For 7 crystals that contain oxygen, net spin moments per atom were calculated with VASP 6.6.1 at the rVV10 level, and the results are collected below. Relaxation of the structures had been done with PBEsol before this step. The mean atomic mass is not a calculated result but follows from the formula.

```json
[
  {"crystal": "ZrRu2PbO6", "structure": "P4/mmm", "mean atomic mass (u)": 59.7, "net moment per atom (μB)": 0.122},
  {"crystal": "ZnCuSn2O6", "structure": "R3", "mean atomic mass (u)": 46.2, "net moment per atom (μB)": 0.100},
  {"crystal": "Cu2SnO4", "structure": "spinel", "mean atomic mass (u)": 44.3, "net moment per atom (μB)": 0.286},
  {"crystal": "SrCaRu2O6", "structure": "I-42m", "mean atomic mass (u)": 42.6, "net moment per atom (μB)": 0.376},
  {"crystal": "Sr2TiFeO6", "structure": "P4/mmm", "mean atomic mass (u)": 37.5, "net moment per atom (μB)": 0.331},
  {"crystal": "Sr2AlFeO6", "structure": "P4/mmm", "mean atomic mass (u)": 35.4, "net moment per atom (μB)": 0.326},
  {"crystal": "VPO4", "structure": "Cmmm", "mean atomic mass (u)": 24.3, "net moment per atom (μB)": 0.000}
]
```

No clear connection between mean atomic mass and net spin moment per atom appears in these results. The 3 crystals that contain strontium have a mean net spin moment per atom of 0.344 μB, and the others one of 0.127 μB. For net spin moment per atom, the range runs from 0.000 μB for VPO4 up to 0.376 μB for SrCaRu2O6.